Calculated maximum atomic spin moment, density of states near the Fermi level and degree of spin polarisation near the Fermi level of crystals that contain oxygen

We look at 9 crystals that contain oxygen. The table gives their maximum atomic spin moment, density of states near the Fermi level and degree of spin polarisation near the Fermi level. The values were calculated in FLEUR with PBEsol.

\begin{tabular}{lrrr}
\hline
crystal & max. spin moment of an atom (μB) & DOS within 0.2 eV of the Fermi level (states/eV per atom) & degree of spin polarisation (\%) \\
\hline
AlCoO3 (cubic perovskite) & 0.7 & 0.732 & 61.90 \\
ZnFeO2 (P-6m2) & 3.5 & 0.719 & 95.94 \\
Ir2Pb2O5 (P4/mmm) & 0.6 & 0.654 & 13.91 \\
VO2 (I4\_1/amd) & 0.9 & 0.633 & 95.14 \\
FeO (rock salt) & 3.6 & 0.624 & 94.21 \\
CoRuBi2O6 (C2/m) & 0.7 & 0.541 & 0.76 \\
VO2 (rutile) & 0.9 & 0.502 & 82.71 \\
RuSnPb2O6 (I4/m) & 1.2 & 0.453 & 88.23 \\
Ba2FeMoO6 (Fm-3m) & 3.7 & 0.186 & 100.00 \\
\hline
\end{tabular}

There is a trend. A larger maximum atomic spin moment tends to go with a higher degree of spin polarisation near the Fermi level. The trend fails for RuSnPb2O6 and VO2 (I4_1/amd). Their maximum atomic spin moment values are 1.2 μB and 0.9 μB. Their degree of spin polarisation near the Fermi level values are 88.23 % and 95.14 %. The degree of spin polarisation near the Fermi level of RuSnPb2O6 is lower, although its maximum atomic spin moment is larger. Take the 3 crystals that contain iron. Their maximum atomic spin moment is 3.6 μB on average. The remaining crystals average 0.8 μB.